## A table of crystals of space group I4/mmm that contain aluminium with their lattice parameter c, Fermi velocity and density of states near the Fermi level

Let us work through a set of 6 crystals of space group I4/mmm that contain aluminium. Their lattice parameter c, Fermi velocity and density of states near the Fermi level were calculated with GPAW at the WC level and are listed below. The mean atomic mass needs no calculation of the electronic structure. The formula is enough to give it.

| crystal | c (Å) | mean atomic mass (u) | mean Fermi velocity (×10⁵ m/s) | DOS within 0.2 eV of the Fermi level (states/eV per atom) |
|---|---|---|---|---|
| TaAl2Cu | 8.5238 | 75 | 2.666 | 1.10 |
| Al2Mo | 8.7922 | 50 | 3.031 | 0.92 |
| TiTaAl2 | 8.1567 | 71 | 3.906 | 0.64 |
| TaAl2Pt | 7.8184 | 107 | 3.575 | 0.58 |
| TiAl2 | 11.6510 | 34 | 4.457 | 0.51 |
| Al2Cu | 11.3466 | 39 | 11.576 | 0.34 |

Now compare mean atomic mass with lattice parameter c. On the whole, the crystals with a higher mean atomic mass are the ones whose lattice parameter c is smaller. An exception appears with TaAl2Cu and TiTaAl2. Although TaAl2Cu has the higher mean atomic mass (75 u against 71 u), its lattice parameter c of 8.5238 Å is larger than the 8.1567 Å of TiTaAl2. The largest lattice parameter c in the table belongs to TiAl2 (11.6510 Å). The smallest belongs to TaAl2Pt (7.8184 Å). Among the crystals, 3 contain tantalum. Their lattice parameter c averages 8.1663 Å, and that of the other crystals averages 10.5966 Å.